For 20 crystals that contain sulfur, we report the mean nearest-neighbour distance, formation energy and density as obtained from calculations with r2SCAN+D3(BJ), run in VASP 6.6.1. The mean atomic mass listed here follows from the formula and is therefore independent of the calculations.

| crystal | mean nearest-neighbour distance (Å) | formation energy (eV/atom) | mean atomic mass (u) | density (g/cm³) |
|---|---|---|---|---|
| Al4TeSeS2 (P3m1) | 2.43 | −0.77 | 47.33 | 3.188 |
| AgCSN (P2_1/m) | 1.60 | 0.19 | 41.49 | 3.791 |
| VSb2S6 (R3) | 2.40 | −0.42 | 54.09 | 3.988 |
| VMoS4 (C2/m) | 2.35 | −1.04 | 45.86 | 4.367 |
| In8SeS7 (R3m) | 2.53 | −0.73 | 76.37 | 4.712 |
| InSbS3 (C2/m) | 2.62 | −0.54 | 66.55 | 4.779 |
| Ga4Se3S (P3m1) | 2.42 | −0.71 | 68.48 | 4.791 |
| Sn2SeS3 (P3m1) | 2.59 | −0.55 | 68.76 | 4.799 |
| Sn5Se3S7 (P3m1) | 2.60 | −0.54 | 70.33 | 4.889 |
| Ga4Te2SeS (P3m1) | 2.48 | −0.53 | 80.64 | 5.045 |
| In4Sb4Se3S (Cm) | 2.66 | −0.43 | 101.27 | 5.142 |
| In4Se3S (P-6m2) | 2.61 | −0.68 | 91.03 | 5.239 |
| TaNbS4 (P-6m2) | 2.47 | −1.26 | 67.02 | 5.698 |
| CuBiSCl2 (Cmcm) | 2.54 | −0.77 | 75.10 | 5.846 |
| Mo4Te5S3 (Pm) | 2.57 | −0.47 | 93.17 | 6.539 |
| Bi3Sb3Te3Se4S2 (P1) | 2.80 | −0.27 | 117.00 | 6.641 |
| ZrHf2Te4SeS (Cm) | 2.71 | −1.23 | 118.85 | 6.804 |
| TaNbTe2SeS (P3m1) | 2.62 | −0.76 | 106.68 | 7.378 |
| Hf4PtSe8S2 (P3m1) | 2.61 | −1.40 | 107.00 | 7.457 |
| Ag2Bi2SO3 (Imm2) | 2.26 | −0.64 | 89.22 | 8.157 |

The mean nearest-neighbour distance ranges from 1.60 Å for AgCSN up to 2.80 Å for Bi3Sb3Te3Se4S2. A larger mean nearest-neighbour distance mostly goes together with a higher mean atomic mass in this set, with some exceptions. One departure from this trend is InSbS3: its mean nearest-neighbour distance of 2.62 Å is larger than that of Ag2Bi2SO3 (2.26 Å), yet its mean atomic mass, 66.55 u, is lower than the 89.22 u of Ag2Bi2SO3. The crystals Sn2SeS3 and Ga4Te2SeS likewise depart from the tendency. Although Sn2SeS3 has the larger mean nearest-neighbour distance of the two, 2.59 Å against 2.48 Å for Ga4Te2SeS, it shows the lower mean atomic mass, 68.76 u against 80.64 u.